Antimony-doped crystals: change in volume per atom and substitution energy

For 10 antimony-doped crystals we calculated the change in volume per atom and substitution energy with PBEsol, using VASP 6.6.1, and collected the results in the table below.

| crystal | crystal structure | defect | change in volume (%) | substitution energy (eV) |
|---|---|---|---|---|
| Ti4Si3Ge | Fmmm | Sb-doped, cell of 32 atoms | 2.2 | 0.965 |
| Be2Si2As3P | Pm | Sb-doped, cell of 32 atoms | 2.4 | 1.180 |
| Zn3HgTe2S2 | P3m1 | Sb-doped, cell of 48 atoms | −0.3 | 1.203 |
| TiS2 | I4_1/amd | Sb-doped, cell of 24 atoms | 4.0 | 3.670 |
| LaRu2P2 | I4/mmm | Sb-doped, cell of 25 atoms | 2.5 | 1.637 |
| FeSe2 | Pnnm | Sb-doped, cell of 24 atoms | 1.7 | 0.900 |
| Si4Ge3C | R3m | Sb-doped, +3% biaxial strain in the (111) plane, cell of 32 atoms | 1.0 | 0.714 |
| V3Si | Pm-3n | Sb-doped, cell of 32 atoms | 2.0 | 1.121 |
| Si3Ge | Pmc2_1 | Sb-doped, cell of 32 atoms | 1.5 | 0.980 |
| TiPt6Si2 | P-6 | Sb-doped, cell of 27 atoms | 2.5 | 1.308 |

- The highest substitution energy here is that of Sb-doped TiS2, 3.670 eV, and the lowest is that of Sb-doped Si4Ge3C, 0.714 eV.
- As a rule, the substitution energy is higher where the change in volume per atom is larger. This is a tendency, not a strict law.
- Sb-doped Ti4Si3Ge and Sb-doped Zn3HgTe2S2 go against this tendency. Sb-doped Ti4Si3Ge has the larger change in volume per atom of the two (2.2 % against −0.3 %), yet its substitution energy (0.965 eV) is lower than that of Sb-doped Zn3HgTe2S2 (1.203 eV).
- On average, the substitution energy is 1.981 eV for the 3 crystals that contain titanium, and 1.105 eV for the rest.

The defects are neutral. Their energies are given for atoms exchanged with the pure elements.